## Crystals of space group P4/mmm: Debye temperature and density

Calculated values of the Debye temperature and density are reported here for 15 crystals of space group P4/mmm. All calculations used PBEsol as implemented in VASP.

```
crystal   elastic Debye temperature (K)  density (g/cm³)
AgAu                                200           15.118
NbPtRu2                             477           14.018
HfGeN2                              429           10.044
HfTiC2                              653            9.314
SrAuO2                              319            8.850
Ti3Ni2Mo                            367            7.127
ZnCuO2                              449            7.076
Sc2AgRh                             309            7.069
ZrGeN2                              512            6.735
K2TaNbO6                            652            5.864
ScAlSb2                             244            5.404
SrZrSeO2                            430            5.165
NbSeF2                              385            4.305
Ti2Al5Co                            600            4.136
Na4SeS                              308            2.314
```

Among the crystals listed, AgAu has the highest density (15.118 g/cm³) and Na4SeS the lowest (2.314 g/cm³). Comparing density with Debye temperature across the table reveals no clear trend. The 3 crystals that contain selenium have a mean density of 3.928 g/cm³, compared with 8.396 g/cm³ for the rest.